Computed ionisation energy, electron affinity and minimum direct gap in films that contain zirconium

The table below lists the ionisation energy, electron affinity and minimum direct gap of 6 films that contain zirconium, which I calculated with vdW-DF-cx in SIESTA. I should add that the structures themselves were relaxed earlier with PBEsol, not with the method used for these values.

| crystal | crystal structure | film | ionisation energy (eV) | electron affinity (eV) | minimum direct gap (eV) |
|---|---|---|---|---|---|
| Ba2ZrO4(001) | I4/mmm | 20.2 Å | 3.30 | 0.379 | 3.1 |
| ZrO2(010) | P2_1/c | 5.2 Å | 3.71 | 1.309 | 2.4 |
| ZrTiO4(001) | P2_1 | 5.1 Å | 4.37 | 1.700 | 2.9 |
| ZrHfO4(110) | I4_1/a | 3.6 Å | 6.01 | 2.367 | 3.7 |
| ZrS2(010) | P2_1/c | 9.5 Å | 3.93 | 3.179 | 1.0 |
| ZrGeO4(001) | I4_1/a | 5.3 Å | 7.26 | 3.551 | 3.8 |

At one end of the range in ionisation energy stands ZrGeO4(001) with 7.26 eV, at the other Ba2ZrO4(001) with 3.30 eV. Where the ionisation energy is higher, the electron affinity is mostly larger as well. Not every pair fits. For ZrTiO4(001) and ZrS2(010) the ionisation energy is 4.37 eV and 3.93 eV, the electron affinity 1.700 eV and 3.179 eV, so ZrTiO4(001) has the smaller electron affinity in spite of its higher ionisation energy.